Crystals of space group P1 that contain arsenic: lattice parameter b, band gap, lattice parameter a and formation energy

Below are lattice parameter b, band gap, lattice parameter a and formation energy of 6 crystals of space group P1 that contain arsenic. All values were calculated with PBEsol in CP2K.

<table>
<tr><th>crystal</th><th>b (Å)</th><th>band gap (eV)</th><th>a (Å)</th><th>formation energy (eV/atom)</th></tr>
<tr><td>BiSbAsPO10</td><td>5.6202</td><td>1.1</td><td>5.41</td><td>-1.203</td></tr>
<tr><td>Cd2SiGeAsP3</td><td>5.7995</td><td>0.9</td><td>5.75</td><td>-0.136</td></tr>
<tr><td>Cd2SiGeAs3P</td><td>5.9209</td><td>0.3</td><td>5.87</td><td>-0.082</td></tr>
<tr><td>AlGaAsN</td><td>7.0844</td><td>0.0</td><td>6.40</td><td>-0.291</td></tr>
<tr><td>Ga7Sb3As2P2</td><td>7.1338</td><td>0.3</td><td>7.12</td><td>-0.218</td></tr>
<tr><td>Al2In4B2Sb3As5</td><td>7.2753</td><td>0.0</td><td>7.27</td><td>0.070</td></tr>
</table>

Al2In4B2Sb3As5 has the largest lattice parameter a at 7.27 Å. BiSbAsPO10 has the smallest lattice parameter a at 5.41 Å. The ranking by lattice parameter b matches the ranking by lattice parameter a entry for entry.